# Table of band gaps for crystals that contain gallium

This table lists the band gaps of 7 crystals that contain gallium, which I calculated with PBE+D3(BJ) in Quantum ESPRESSO 7.5. The geometries were relaxed with PBE in a separate step before I ran these calculations. The mean atomic mass follows from the chemical formula alone, so it is not a computed result.

\begin{tabular}{lrr}
\hline
crystal & mean atomic mass (u) & band gap (eV) \\
\hline
AlGa2N3 (Cc) & 34.7 & 2.321 \\
Ga3As2P (P3m1) & 65.0 & 0.503 \\
GaInN2 (P-4m2) & 53.1 & 0.183 \\
AlGaInSb3 (P-4m2) & 96.1 & 0.000 \\
GaAlN2 (R3m) & 31.2 & 2.529 \\
GaInBi2O6 (P-6m2) & 69.8 & 1.371 \\
Ga3SbAs2 (P3m1) & 80.1 & 0.000 \\
\hline
\end{tabular}

For the 3 crystals that contain nitrogen, the band gap averages 1.678 eV, against 0.469 eV for the remaining ones. The band gap and the mean atomic mass tend to run against each other: where the band gap is larger, the mean atomic mass is mostly lower. Compare GaInBi2O6 with GaInN2. With 1.371 eV against 0.183 eV, GaInBi2O6 has a larger band gap, yet its mean atomic mass of 69.8 u is higher than the 53.1 u of GaInN2.